# Calculated transverse speed of sound and elastic constant C33 for crystals that contain selenium

This table covers 9 crystals that contain selenium. For each, the transverse speed of sound and elastic constant C33 were computed with r2SCAN. VASP 6.6.1 was used.

| crystal | transverse speed of sound (km/s) | C33 (GPa) |
|---|---|---|
| MgCd2Te2Se (P3m1) | 1.7 | 71 |
| Al4SeC2S (I-4) | 4.7 | 172 |
| ZrCdCu2Se4 (I-42m) | 1.6 | 77 |
| Hg6Se5S (R3) | 1.3 | 81 |
| HgCdSe2 (R3m) | 1.5 | 79 |
| Cd4Te3Se (P-4m2) | 1.6 | 53 |
| TiCdCu2Se4 (I-42m) | 1.8 | 80 |
| Sc2AgAsSe2 (I-4m2) | 1.4 | 56 |
| In2AgAsSe2 (I-4m2) | 1.8 | 68 |

No clear tendency links the elastic constant C33 to the transverse speed of sound in these data. The transverse speed of sound ranges from 1.3 km/s for Hg6Se5S to 4.7 km/s for Al4SeC2S.